## Crystals that contain iodine: entropy at 298 K, longitudinal speed of sound and linear thermal expansion coefficient at 300 K

Calculations with PBEsol, carried out in VASP, yielded the entropy at 298 K, longitudinal speed of sound and linear thermal expansion coefficient at 300 K of the 9 crystals that contain iodine shown in the table.

```
crystal          entropy at 298 K (J/(K·mol of atoms))  longitudinal speed of sound (km/s)  linear thermal expansion at 300 K (×10⁻⁶/K)
RbI (CsCl type)                                     59                                2.38                                        53.83
Cs2RbI3 (P-3m1)                                     61                                2.26                                        53.45
Na4ICl3 (Pm-3m)                                     42                                3.81                                        48.83
KNa3I4 (Pm-3m)                                      51                                2.72                                        46.06
Rb4I3Br (Pm-3m)                                     59                                2.31                                        43.95
Rb3KI4 (Pm-3m)                                      58                                2.30                                        41.65
KI (rock salt)                                      53                                2.53                                        41.58
InI (Cmcm)                                          59                                2.49                                        40.20
Cu4I3Br (P-43m)                                     44                                3.44                                        14.16
```

Values of longitudinal speed of sound extend from 2.26 km/s, calculated for Cs2RbI3, up to 3.81 km/s, calculated for Na4ICl3. A general tendency is observed for the entropy at 298 K to fall as the longitudinal speed of sound rises. The tendency is not followed by RbI and Rb3KI4. Although the longitudinal speed of sound of RbI is higher (2.38 km/s against 2.30 km/s), its entropy at 298 K is higher than that of Rb3KI4 (59 J/(K·mol of atoms) against 58 J/(K·mol of atoms)). The 4 crystals that contain rubidium have a mean longitudinal speed of sound of 2.31 km/s, against 3.00 km/s for the remaining ones.